Computed mean nearest-neighbour distance, band gap and formation energy of crystals that contain iodine

Below are calculated mean nearest-neighbour distance, band gap and formation energy for 13 crystals that contain iodine. The calculations used PBE and ran in GPAW.

```
crystal         structure  mean nearest-neighbour distance (Å)  band gap (eV)  formation energy (eV/atom)
Tl5ICl4            P4/mmm                                 3.29           2.16                       -0.90
SrI2                 Pnma                                 3.36           3.83                       -1.86
NiPtAsI              P3m1                                 2.58           0.00                        0.01
CsSnPbI5             Fmmm                                 3.22           1.74                       -0.95
Cs4SnPb3I12            Pm                                 3.35           2.21                       -1.16
K5ICl4             P4/mmm                                 3.25           3.83                       -1.78
ZnTl2I3Cl            P2_1                                 2.72           3.08                       -0.86
CsNaHI               P4mm                                 2.71           3.07                       -0.81
Ba3As4P2I4           P3m1                                 2.73           0.00                       -0.49
Cs2SnICl5            I4mm                                 2.83           1.68                       -1.49
GaTlBiI            P6_3mc                                 2.90           0.00                       -0.06
SrICl        half-Heusler                                 3.30           4.27                       -2.10
KNa2SbI6             P4/m                                 3.16           0.28                       -0.92
```

There is a clear trend. A higher formation energy tends to come with a smaller mean nearest-neighbour distance. A few crystals may break it. Not every crystal fits. Tl5ICl4 has a higher formation energy than Cs2SnICl5, -0.90 eV/atom against -1.49 eV/atom. Yet its mean nearest-neighbour distance is larger, 3.29 Å against 2.83 Å.

At the top for formation energy stands NiPtAsI, with 0.01 eV/atom. At the bottom stands SrICl, with -2.10 eV/atom. The 5 crystals that contain chlorine have a mean formation energy of -1.43 eV/atom. The others average -0.78 eV/atom.